Computed outward shift of the neighbours and maximum atomic spin moment for cadmium vacancies

Each row holds one of 16 cadmium vacancies, together with its outward shift of the neighbours and maximum atomic spin moment. The values come from r2SCAN calculations run in VASP.

```
crystal     crystal structure                                      defect  mean outward shift of neighbours (Å)  max. spin moment of an atom (μB)
CdO               zinc blende                Cd vacancy, cell of 31 atoms                                  0.23                             0.292
CsCdF3       cubic perovskite                Cd vacancy, cell of 39 atoms                                  0.17                             0.132
Cd2SnO4                spinel                Cd vacancy, cell of 27 atoms                                  0.14                             0.189
MgZn2CdO4                 R3m                Cd vacancy, cell of 31 atoms                                  0.12                             0.503
In2CdO4                spinel                Cd vacancy, cell of 27 atoms                                  0.11                             0.427
MgZnCdO3                   Cm  Cd vacancy (site 1 of 2), cell of 35 atoms                                  0.11                             0.318
TiCd2SnO6                  R3  Cd vacancy (site 1 of 2), cell of 39 atoms                                  0.10                             0.367
MgCd2S3                  P3m1  Cd vacancy (site 1 of 2), cell of 23 atoms                                  0.07                             0.382
MgZn2Cd3O6               P3m1  Cd vacancy (site 3 of 3), cell of 35 atoms                                  0.05                             0.440
CdCl2                       –         Cd vacancy, sheet, cell of 35 atoms                                  0.03                             0.209
ZnCdO2                   P3m1                Cd vacancy, cell of 35 atoms                                  0.01                             0.346
CdS                    P6_3mc  Cd vacancy (site 1 of 2), cell of 31 atoms                                  0.00                             0.300
MgCdS2                   P3m1                Cd vacancy, cell of 35 atoms                                 -0.05                             0.276
CdP2                   Pna2_1                Cd vacancy, cell of 23 atoms                                 -0.07                             0.197
MgCd3Se2S2               Cmm2  Cd vacancy (site 2 of 2), cell of 31 atoms                                 -0.08                             0.330
In2CdSe4                P-42m                Cd vacancy, cell of 27 atoms                                 -0.52                             0.299
```

- The largest outward shift of the neighbours in the table belongs to the Cd vacancy in CdO, at 0.23 Å, and the smallest to the Cd vacancy in In2CdSe4, at -0.52 Å.
- No clear connection between maximum atomic spin moment and outward shift of the neighbours can be seen in these data.
- A mean outward shift of the neighbours of 0.11 Å is found for the 8 crystals that contain oxygen, and one of -0.06 Å for all others.
- The Cd vacancy in CdS and the Cd vacancy in In2CdSe4 have nearly the same maximum atomic spin moment (0.300 μB and 0.299 μB) but clearly different outward shift of the neighbours: 0.00 Å against -0.52 Å.